## Table of density and mean nearest-neighbour distance, crystals that contain nitrogen

This table covers 10 crystals that contain nitrogen. The columns give density and mean nearest-neighbour distance, calculated with LDA in Quantum ESPRESSO. The calculations say nothing about whether each crystal can be made. Some of them exist only on paper.

| crystal | structure | density (g/cm³) | mean nearest-neighbour distance (Å) |
|---|---|---|---|
| Hf4C3N | Pm-3m | 13.470 | 2.275 |
| HfMoN2 | P-3m1 | 11.999 | 2.191 |
| HfVCN | R3m | 10.613 | 2.121 |
| Nb4CN3 | Cmm2 | 8.332 | 2.204 |
| HfTi4CN4 | R3m | 7.537 | 2.118 |
| ZrTiN | Pmn2_1 | 6.241 | 2.114 |
| MgGeN2 | Pna2_1 | 4.515 | 1.899 |
| Sc3AlN4 | P4/mmm | 4.393 | 2.104 |
| BN | WC type | 3.622 | 1.789 |
| AlBPN | P3m1 | 3.066 | 1.755 |

- Hf4C3N has the highest density in the table, 13.470 g/cm³. The lowest density belongs to AlBPN, with 3.066 g/cm³.
- Where the density is higher, the mean nearest-neighbour distance is mostly larger too.
- Compare HfMoN2 and Nb4CN3. For HfMoN2, the density is 11.999 g/cm³, for Nb4CN3 it is 8.332 g/cm³. So the density of HfMoN2 is higher. But the mean nearest-neighbour distance of HfMoN2, 2.191 Å, is smaller than that of Nb4CN3, 2.204 Å.